This table holds mean nearest-neighbour distance, bulk modulus, maximum zone-centre phonon frequency without LO shift and minimum optical phonon frequency of 6 crystals that contain antimony. Each value is an LDA result from SIESTA.

\begin{tabular}{lrrrrr}
\hline
crystal & structure & mean nearest-neighbour distance (Å) & bulk modulus (GPa) & max. phonon at Γ, no LO shift (cm⁻¹) & min. optical phonon at Γ (cm⁻¹) \\
\hline
Ca2MgSbN & P4/mmm & 2.4574 & 74.5 & 473.40 & 90.8 \\
Li3Sb & P4/mmm & 2.9016 & 35.1 & 395.20 & 220.0 \\
AlTlSb2 & P-4m2 & 2.7171 & 46.8 & 298.17 & 35.6 \\
Mg2SbBr & R3m & 2.7244 & 24.3 & 295.69 & 41.6 \\
Ga2InSb3 & P3m1 & 2.6597 & 50.9 & 217.41 & 33.4 \\
InSb & wurtzite & 2.8028 & 46.7 & 185.18 & 29.6 \\
\hline
\end{tabular}

Mostly, the mean nearest-neighbour distance is smaller in crystals whose bulk modulus is higher. Against the trend, Li3Sb has a higher bulk modulus than Mg2SbBr, 35.1 GPa against 24.3 GPa, and a mean nearest-neighbour distance that is larger, 2.9016 Å against 2.7244 Å. The mean nearest-neighbour distance ranges from 2.4574 Å for Ca2MgSbN to 2.9016 Å for Li3Sb.